Effective hole mass and volume per atom of crystals that contain niobium

The 10 crystals that contain niobium in this table are compared by effective hole mass and volume per atom. The calculations used PBEsol and were run in Quantum ESPRESSO 7.5. The mean atomic mass is obtained from the formula alone and is not an outcome of the calculations.

| crystal | hole mass (mₑ) | volume per atom (Å³) | mean atomic mass (u) |
|---|---|---|---|
| Li7NbO6 (R3) | 1.203 | 9.1 | 17.0 |
| ScNbO4 (P-4m2) | 1.272 | 10.4 | 33.6 |
| Li4TaNb3O12 (R3) | 2.182 | 10.5 | 34.0 |
| YNbO4 (P-4m2) | 1.366 | 11.3 | 41.0 |
| ScNbO4 (Cmmm) | 2.052 | 11.7 | 33.6 |
| NbAlO4 (C2/m) | 2.857 | 11.8 | 30.6 |
| Rb3TaNb2O9 (Cm) | 1.854 | 13.3 | 51.1 |
| TaNb2VO10 (Pm) | 2.261 | 13.4 | 41.3 |
| TaNbO5 (Pmn2_1) | 2.234 | 13.8 | 50.6 |
| Ba2YNbO6 (Fm-3m) | 1.377 | 14.9 | 55.2 |

Crystals with a higher mean atomic mass tend to have a larger volume per atom. The tendency does not hold for Li4TaNb3O12 and NbAlO4. The mean atomic mass of Li4TaNb3O12, 34.0 u, is higher than that of NbAlO4, 30.6 u, but its volume per atom, 10.5 Å³, is smaller than the 11.8 Å³ of NbAlO4.